**Formation energy, lattice parameter a, effective electron mass and band gap of crystals of space group P31m**

For 12 crystals of space group P31m, this entry gives formation energy, lattice parameter a, effective electron mass and band gap as obtained from PBE+D3(BJ) calculations in GPAW 26.7.0.

```
crystal        formation energy (eV/atom)   a (Å)  electron mass (mₑ)  band gap (eV)
Al3Ga3Sb3As2P                       -0.22  7.1541                 0.2            0.3
Sb2I3Cl3                            -0.81  7.1203                 0.5            2.2
Al3Ga3Sb3AsP2                       -0.23  7.1055                 0.2            0.3
AlGa2In9Se12                        -0.50  6.8431                 0.1            0.5
Al2GaIn9Se12                        -0.51  6.8352                 0.1            0.6
Ga6In6TeSe9S2                       -0.50  6.7237                 0.1            0.6
Al4Te2SeS                           -0.48  6.6728                 0.5            0.9
AlGa9In2Se12                        -0.55  6.5962                 0.1            0.8
Al2Ga9InSe12                        -0.57  6.5606                 0.1            1.0
Ga12TeSe6S5                         -0.60  6.4623                 0.1            1.0
AlGa9In2Se3S9                       -0.68  6.3826                 0.2            1.3
Hf3SeS5                             -1.64  6.2737                 0.5            0.7
```

Split by whether they contain gallium, the crystals give mean band gaps of 0.7 eV for the 9 that do and 1.3 eV for the others. In most cases, a crystal whose formation energy is higher has a smaller band gap. Compared with Hf3SeS5, Al2Ga9InSe12 has a higher formation energy, -0.57 eV/atom against -1.64 eV/atom. Even so, its band gap of 1.0 eV is larger than that of Hf3SeS5, 0.7 eV.